**Calculated density and volume per atom of crystals that contain manganese**

The following table covers 9 crystals that contain manganese. The density and volume per atom given there were calculated in MACE with MACE-MPA-0.

```
crystal,structure,density (g/cm³),volume per atom (Å³)
Mn2Ni4PdPt,Pmmm,10.5,12.8
V3Mn3Si2,Pm,6.5,11.9
LaMn4Al8,I4/mmm,4.7,15.6
LiMn2S4,spinel,3.3,17.5
MnSbSe2I,C2/m,5.4,28.2
MnSnO3,R-3,5.8,12.6
MnFe3,P-6m2,9.0,10.3
MnFe2CoNi8,Pmm2,8.5,11.3
Mn6PtRuN2,P4/mmm,9.7,11.2
```

There is a general tendency for the density to be lower where the volume per atom is larger. This does not hold for Mn2Ni4PdPt and MnFe2CoNi8. The volume per atom of Mn2Ni4PdPt is larger, at 12.8 Å³ against 11.3 Å³, but its density is higher, at 10.5 g/cm³ against 8.5 g/cm³.

The explanation for Mn2Ni4PdPt being denser than MnFe2CoNi8, despite its larger volume per atom, is the average atomic mass: 80.8 u for Mn2Ni4PdPt and 57.9 u for MnFe2CoNi8. Although the volume per atom of Mn2Ni4PdPt and that of MnSnO3 are almost equal, at 12.8 Å³ and 12.6 Å³, their density differs clearly: 10.5 g/cm³ against 5.8 g/cm³. At 28.2 Å³, the volume per atom of MnSbSe2I is the largest in the table. That of MnFe3, at 10.3 Å³, is the smallest.